For 10 crystals of space group Pmmn, the table shows volume per atom and minimum optical phonon frequency. These are results of MACE-MPA-0 calculations run in MACE 0.3.16. The mean atomic mass comes from the formula, not from the calculations.

| crystal | volume per atom (Å³) | min. optical phonon at Γ (cm⁻¹) | mean atomic mass (u) |
|---|---|---|---|
| YAlN2 | 11.77 | -314.75 | 35.98 |
| Sr2CaWO6 | 14.92 | -159.56 | 49.52 |
| Ge2SeS | 22.33 | -101.59 | 64.07 |
| Nb2SiC | 14.02 | -95.83 | 56.48 |
| Sn2SeS | 26.47 | -80.66 | 87.11 |
| HfNbSi2 | 16.65 | -49.87 | 81.89 |
| Pb2SeS | 28.76 | -27.57 | 131.36 |
| In3Sn | 27.49 | 18.92 | 115.79 |
| TiAlN2 | 9.12 | 144.07 | 25.72 |
| RuB2 | 8.89 | 148.42 | 40.90 |

Of the crystals listed, RuB2 has the highest minimum optical phonon frequency (148.42 cm⁻¹). The lowest belongs to YAlN2 (-314.75 cm⁻¹). Knowing the mean atomic mass of a crystal in this table says little about its minimum optical phonon frequency. The minimum optical phonon frequency increases step by step in Ge2SeS -101.59 cm⁻¹, Sn2SeS -80.66 cm⁻¹, Pb2SeS -27.57 cm⁻¹, a series in which one element descends one group. Any negative value among the phonon frequencies marks an imaginary mode, and so an unstable structure in this form.